We tabulate the distance to the site's neighbours and density of states near the Fermi level for 11 point defects in crystals that contain iridium. Every entry was calculated. The method is r2SCAN, and the program is the unnamed code.

| crystal | crystal structure | defect | mean distance to neighbours (Å) | DOS within 0.4 eV of the Fermi level (states/eV per atom) |
|---|---|---|---|---|
| Ir3Mo | P6_3/mmc | Co-doped, cell of 24 atoms | 2.70 | 0.636 |
| IrO2 | Pa-3 | 12.5% Al | 1.94 | 0.558 |
| Ti2Al2NiCu2Ir | P-4m2 | Cd-doped, cell of 32 atoms | 2.67 | 0.518 |
| Ti2Al2Cu2PtIr | P-4m2 | Pb-doped, cell of 32 atoms | 2.80 | 0.462 |
| Ti3In3Ir2 | P-62m | Mo-doped, cell of 24 atoms | 2.89 | 0.460 |
| Al6Cu3IrRu4 | Amm2 | 16.7% Ga | 2.76 | 0.455 |
| Al6CuIrMo | I4mm | Li-doped, cell of 36 atoms | 2.63 | 0.424 |
| Sc4Ir7Si6 | Im-3m | Zr-doped, cell of 34 atoms | 2.87 | 0.394 |
| ThIrSi3 | I4mm | 16.7% Ga, −2% biaxial strain in the (001) plane | 2.58 | 0.358 |
| Al3Ir | P6_3/mmc | 25% Pt | 2.69 | 0.154 |
| Al4CoCu2Ir | Cmm2 | Fe-doped, cell of 32 atoms | 2.71 | 0.114 |

The largest distance to the site's neighbours belongs to Mo-doped Ti3In3Ir2, with 2.89 Å. The smallest belongs to IrO2 with 12.5% Al, with 1.94 Å. Knowing the density of states near the Fermi level does not help to predict the distance to the site's neighbours for these crystals.